**Substitution energy and distance to the site's neighbours of point defects in crystals that contain molybdenum**

This data set contains 15 point defects in crystals that contain molybdenum. For each, VASP with r2SCAN provides the calculated substitution energy and distance to the site's neighbours.

```
crystal      crystal structure                            defect  substitution energy (eV)  mean distance to neighbours (Å)
WMoO6                   P4/nmm        Ta-doped, cell of 32 atoms                    -1.473                            1.926
TiMoC2                    R-3m         V-doped, cell of 28 atoms                    -1.038                            2.128
MoSiC2                  P6_3mc         P-doped, cell of 32 atoms                    -1.029                            2.372
MoSi2                   P6_222        Nb-doped, cell of 27 atoms                    -0.181                            2.638
MoP                    WC type        Lu-doped, cell of 36 atoms                    -0.100                            2.571
Mo                         bcc        Re-doped, cell of 32 atoms                     0.020                            2.727
WMoSi3Ge                  P4mm        Nb-doped, cell of 24 atoms                     0.024                            2.645
TiMo7                     Cmmm        Nb-doped, cell of 32 atoms                     0.258                            2.740
GaMo2C                P6_3/mmc         W-doped, cell of 32 atoms                     0.416                            2.103
NiPt4Mo2Si5                 Pm        Ge-doped, cell of 24 atoms                     0.471                            2.620
ZrMo2              cubic Laves        Ta-doped, cell of 24 atoms                     0.500                            3.159
AlRu2Mo                Heusler        Ga-doped, cell of 32 atoms                     0.754                            2.640
TiMoN2                   P-3m1         C-doped, cell of 36 atoms                     1.896                            2.155
MoS2                         –  P-doped, sheet, cell of 36 atoms                     2.086                            2.402
MoN                     P6_3mc        Ag-doped, cell of 32 atoms                     4.095                            2.322
```

The distance to the site's neighbours varies without any clear dependence on the substitution energy. The mean distance to the site's neighbours is 2.201 Å among the 3 crystals that contain carbon and 2.545 Å among the others.

The defects are neutral, and their energies refer to atoms exchanged with the pure elements.